### Memo on mean nearest-neighbour distance and density of crystals of space group Pm

For 10 crystals of space group Pm I calculated the mean nearest-neighbour distance and density with r2SCAN in the unnamed plane-wave code. The results are in the table that follows.

| crystal | mean nearest-neighbour distance (Å) | density (g/cm³) |
|---|---|---|
| Pd4Ir4Si5Ge3 | 2.4243 | 10.732 |
| NiPdSiGe | 2.3582 | 7.879 |
| Ni4Pd4Si5Ge3 | 2.3466 | 7.627 |
| NaScBi2Sb2 | 3.1162 | 7.184 |
| ZrHfTi2Si3Ge | 2.5599 | 6.620 |
| Ta2NbAsO10 | 1.8342 | 6.182 |
| Al2GaIn | 2.7862 | 5.154 |
| Zn2Cd2TeS3 | 2.4197 | 4.898 |
| Ba4ClF7 | 2.6207 | 4.821 |
| HfTi3O8 | 1.8557 | 3.562 |

I find the largest mean nearest-neighbour distance for NaScBi2Sb2, 3.1162 Å, and the smallest mean nearest-neighbour distance for Ta2NbAsO10, 1.8342 Å. Density and mean nearest-neighbour distance do not appear to be related in any obvious way here.